## Computed minimum direct gaps of crystals that contain hafnium

This table collects calculated values of minimum direct gaps for 10 crystals that contain hafnium. The calculations used WC as implemented in PySCF. The crystal structures had been relaxed beforehand with a different method, PBE. Unlike the other columns, the mean atomic mass requires no calculation beyond the formula.

| crystal | structure | mean atomic mass (u) | minimum direct gap (eV) |
|---|---|---|---|
| ZrHfO4 | P-4m2 | 56 | 4.27 |
| HfPbO3 | cubic perovskite | 87 | 2.33 |
| HfGeO4 | P-4m2 | 53 | 0.96 |
| Zr2HfO6 | P-3m1 | 51 | 3.67 |
| HfSnO4 | P-4m2 | 60 | 1.75 |
| HfSiO4 | F-43m | 45 | 5.71 |
| Cs2HfCl6 | Fm-3m | 73 | 4.21 |
| CaHfO3 | cubic perovskite | 53 | 4.06 |
| HfGeO4 | Cmmm | 53 | 1.38 |
| HfO2 | P4_2/nmc | 70 | 4.71 |

The minimum direct gap ranges from 0.96 eV for HfGeO4 (P-4m2) to 5.71 eV for HfSiO4. No clear trend links the minimum direct gap to the mean atomic mass here.